Results for lead-doped crystals that contain oxygen: maximum atomic spin moment, gap between filled and empty levels and substitution energy

The table below lists the maximum atomic spin moment, gap between filled and empty levels and substitution energy of 17 lead-doped crystals that contain oxygen, which I calculated with PBEsol in VASP.

| crystal | crystal structure | defect | max. spin moment of an atom (μB) | gap between filled and empty levels (eV) | substitution energy (eV) |
|---|---|---|---|---|---|
| ScGaBi2O6 | R3 | Pb-doped, cell of 40 atoms | 0.2 | 0.166 | 1.3 |
| TiMnNi2O6 | R3 | Pb-doped, cell of 40 atoms | 2.5 | 0.227 | 1.5 |
| AlInO3 | R3c | Pb-doped, cell of 40 atoms | 0.2 | 0.000 | 2.4 |
| ScAlGaInO6 | R3 | Pb-doped, cell of 40 atoms | 0.2 | 0.000 | 2.4 |
| Na3ClO | Pm-3m | Pb-doped, cell of 40 atoms | 0.3 | 0.000 | 2.8 |
| Sc2GaInO6 | R3 | Pb-doped, cell of 40 atoms | 0.2 | 0.077 | 3.3 |
| AlGaO3 | R-3 | Pb-doped, cell of 40 atoms | 0.2 | 0.000 | 4.6 |
| SrLaGaO4 | I4mm | Pb-doped, cell of 35 atoms | 0.2 | 0.057 | 4.9 |
| AlPO4 | C222_1 | Pb-doped, cell of 24 atoms | 0.2 | 0.306 | 6.5 |
| ScAlO3 | R32 | Pb-doped, cell of 40 atoms | 0.2 | 0.096 | 6.6 |
| La2O3 | P-3m1 | Pb-doped, cell of 45 atoms | 0.2 | 0.184 | 6.9 |
| Al2GaInO6 | R3 | Pb-doped, cell of 40 atoms | 0.2 | 0.000 | 6.9 |
| Al3GaO6 | Cm | Pb-doped, cell of 30 atoms | 0.3 | 0.000 | 6.9 |
| LaYO3 | P3m1 | Pb-doped, cell of 30 atoms | 0.2 | 0.108 | 7.0 |
| ScAuO2 | R-3m | Pb-doped, cell of 28 atoms | 0.1 | 0.000 | 7.5 |
| Al2O3 | R-3c | Pb-doped, cell of 40 atoms | 0.3 | 0.087 | 8.5 |
| LaYAl2O6 | R32 | Pb-doped, cell of 40 atoms | 0.3 | 0.193 | 8.9 |

The mean gap between filled and empty levels is 0.019 eV among the 4 crystals that contain indium and 0.110 eV among the others. I could not identify a clear trend linking the gaps between filled and empty levels to the maximum atomic spin moments in this set. I treat all defects as neutral, and the reference for exchanged atoms is the pure elements.